Here we have 7 crystals that contain calcium. For each one, the maximum zone-centre phonon frequency without LO shift, minimum optical phonon frequency and band gap were calculated with PBEsol in GPAW 26.7.0.

```
crystal           structure  max. phonon at Γ, no LO shift (cm⁻¹)  min. optical phonon at Γ (cm⁻¹)  band gap (eV)
CaAuSb         half-Heusler                                   198                            105.8            0.0
CaLiAlAg              F-43m                                   314                            111.8            0.0
Ca3SeC                Pm-3m                                   386                            -38.2            0.0
CaGeCS                 Pmm2                                   667                             83.1            0.2
CaSnO3     cubic perovskite                                   742                           -138.0            1.8
Ca2ZrSnO6             Fm-3m                                   864                           -229.8            3.7
Ca2ZrHfO6             Fm-3m                                   896                           -235.1            3.4
```

3 of the crystals contain oxygen. Their average band gap comes to 3.0 eV. The other crystals average 0.1 eV. Put the maximum zone-centre phonon frequency without LO shift next to the band gap. Where the maximum zone-centre phonon frequency without LO shift is higher, the band gap is mostly larger as well. Ca2ZrHfO6 and Ca2ZrSnO6 break the pattern. The maximum zone-centre phonon frequency without LO shift of Ca2ZrHfO6 is higher: 896 cm⁻¹ against 864 cm⁻¹. But its band gap is smaller: 3.4 eV against 3.7 eV. PBEsol usually underestimates band gaps compared with measurements. Here is how to read a minus sign in this table. It marks an imaginary phonon frequency. An imaginary frequency means the structure is not stable in this form. Whether all of these crystals can be made is a separate question. Calculations like these do not answer it. Some of the crystals exist only on paper.